# Calculated volume per atom, formation energy and density for crystals that contain antimony

For 13 crystals that contain antimony, the table gives the volume per atom, formation energy and density as calculated with PBEsol+D3(BJ). The calculations were run in VASP 6.6.1. I added the mean atomic mass for comparison. It comes from the formula, not from the calculations.

| crystal | structure | volume per atom (Å³) | formation energy (eV/atom) | mean atomic mass (u) | density (g/cm³) |
|---|---|---|---|---|---|
| BiSbTe3 | C2/m | 30.9 | -0.1642 | 142.71 | 7.67 |
| BiSbTe2Se | R3m | 29.1 | -0.2114 | 132.98 | 7.59 |
| BiSbTe2Se | C2/m | 29.1 | -0.2348 | 132.98 | 7.59 |
| GaInSbN | Pmm2 | 20.1 | 0.0529 | 80.08 | 6.62 |
| LaAl2SbO6 | P4/mmm | 10.3 | -2.8141 | 41.06 | 6.62 |
| AlSbO3 | cubic perovskite | 10.1 | -2.0842 | 39.35 | 6.49 |
| In4SbAs3 | P-43m | 28.9 | -0.0749 | 100.73 | 5.79 |
| Ga2In2SbAs3 | Pm | 25.9 | -0.1244 | 89.45 | 5.73 |
| Ga4SbAs3 | P-43m | 23.4 | -0.1937 | 78.18 | 5.56 |
| Al2In4Sb5P | P3m1 | 30.2 | 0.0024 | 96.08 | 5.29 |
| Al2In2SbAs3 | Pm | 26.2 | -0.1596 | 78.77 | 5.00 |
| Mg2SbN3 | Cmc2_1 | 13.2 | -0.5599 | 35.40 | 4.44 |
| Al4SbAs3 | P-43m | 23.8 | -0.2511 | 56.81 | 3.97 |

Of all the crystals here, BiSbTe3 has the largest volume per atom (30.9 Å³), while AlSbO3 has the smallest (10.1 Å³). There is a general tendency for the mean atomic mass and the volume per atom to rise together, though not in every case. This does not hold for GaInSbN and Al4SbAs3. Although GaInSbN has a higher mean atomic mass, 80.08 u against 56.81 u, its volume per atom of 20.1 Å³ is smaller than the 23.8 Å³ of Al4SbAs3. No uniform trend of the volume per atom accompanies the steps down the group in Al4SbAs3 23.8 Å³, Ga4SbAs3 23.4 Å³, In4SbAs3 28.9 Å³.